The table lists the band gap, effective hole mass and effective electron mass of 10 crystals of four elements, calculated with r2SCAN+D3(BJ) in VASP 6.6.1.

| crystal | structure | band gap (eV) | hole mass (mₑ) | electron mass (mₑ) |
|---|---|---|---|---|
| GaIn2As2P | I-4m2 | 0.6 | 0.1 | 0.044 |
| InBPN | R3m | 0.3 | 0.2 | 0.160 |
| Bi2TeSeS | C2/m | 0.6 | 0.3 | 0.134 |
| ZrHf4Se8S2 | P3m1 | 0.6 | 0.3 | 0.563 |
| Bi2Sb4Te3Se6 | C2/m | 0.6 | 0.3 | 0.130 |
| Ga2In2SeS3 | Cm | 1.4 | 0.4 | 0.194 |
| AlB4As2N3 | Cm | 0.9 | 0.5 | 0.547 |
| Zr2HfSnS8 | Cm | 1.0 | 0.9 | 0.581 |
| Mo3TeSeS4 | Cm | 0.9 | 0.9 | 0.641 |
| Pt2SnSe3S3 | P3m1 | 0.7 | 1.2 | 0.495 |

Of all entries, the band gap is largest for Ga2In2SeS3, at 1.4 eV, and smallest for InBPN, at 0.3 eV. A larger effective hole mass is, for the most part, accompanied by a larger band gap. The tendency does not hold for Pt2SnSe3S3 compared with Ga2In2SeS3. Although the effective hole mass of Pt2SnSe3S3 is larger, 1.2 mₑ as opposed to 0.4 mₑ, its band gap of 0.7 eV is smaller than the 1.4 eV of Ga2In2SeS3. For the 6 crystals that contain sulfur, the band gap averages 0.9 eV. The remaining crystals average 0.6 eV.